Computed formation energy, minimum optical phonon frequency and minimum direct gap for crystals that contain lithium

All entries in the table come from PBE calculations in VASP 6.6.1 and give the formation energy, minimum optical phonon frequency and minimum direct gap of 11 crystals that contain lithium.

```json
[
  {"crystal": "Li5Br4Cl", "structure": "I4/mmm", "formation energy (eV/atom)": -1.6561, "min. optical phonon at Γ (cm⁻¹)": -81.83, "minimum direct gap (eV)": 5.1},
  {"crystal": "LiAlO2", "structure": "Cmmm", "formation energy (eV/atom)": -2.6892, "min. optical phonon at Γ (cm⁻¹)": 106.71, "minimum direct gap (eV)": 4.1},
  {"crystal": "KLi7O4", "structure": "P-43m", "formation energy (eV/atom)": -1.5455, "min. optical phonon at Γ (cm⁻¹)": -133.61, "minimum direct gap (eV)": 4.0},
  {"crystal": "Li6Se2ICl", "structure": "P4/mmm", "formation energy (eV/atom)": -1.2363, "min. optical phonon at Γ (cm⁻¹)": -137.45, "minimum direct gap (eV)": 3.5},
  {"crystal": "Li2ZrTeO6", "structure": "R3", "formation energy (eV/atom)": -2.1279, "min. optical phonon at Γ (cm⁻¹)": 161.86, "minimum direct gap (eV)": 3.2},
  {"crystal": "Li2NbVO6", "structure": "R3", "formation energy (eV/atom)": -2.4539, "min. optical phonon at Γ (cm⁻¹)": 155.48, "minimum direct gap (eV)": 2.7},
  {"crystal": "LiTeH", "structure": "Pmc2_1", "formation energy (eV/atom)": -0.4109, "min. optical phonon at Γ (cm⁻¹)": 22.43, "minimum direct gap (eV)": 2.1},
  {"crystal": "LiTaN2", "structure": "R-3m", "formation energy (eV/atom)": -0.8851, "min. optical phonon at Γ (cm⁻¹)": -192.20, "minimum direct gap (eV)": 1.9},
  {"crystal": "Na5LiS6", "structure": "Amm2", "formation energy (eV/atom)": -0.8277, "min. optical phonon at Γ (cm⁻¹)": -59.81, "minimum direct gap (eV)": 1.6},
  {"crystal": "Li7Ag2N3", "structure": "R-3m", "formation energy (eV/atom)": -0.2592, "min. optical phonon at Γ (cm⁻¹)": -135.63, "minimum direct gap (eV)": 1.2},
  {"crystal": "Li2Mg2Pb2O5", "structure": "P-3m1", "formation energy (eV/atom)": -1.7055, "min. optical phonon at Γ (cm⁻¹)": 35.89, "minimum direct gap (eV)": 0.7}
]
```

A higher formation energy mostly goes with a lower minimum optical phonon frequency, though not in every case. The trend does not hold for LiTeH and KLi7O4, among others: LiTeH has the higher formation energy of the two (-0.4109 eV/atom against -1.5455 eV/atom) but a higher minimum optical phonon frequency (22.43 cm⁻¹ against -133.61 cm⁻¹). Values of minimum optical phonon frequency range from -192.20 cm⁻¹ for LiTaN2 to 161.86 cm⁻¹ for Li2ZrTeO6. A negative frequency in the table marks an imaginary phonon mode. Where one appears, the structure is not stable in this form.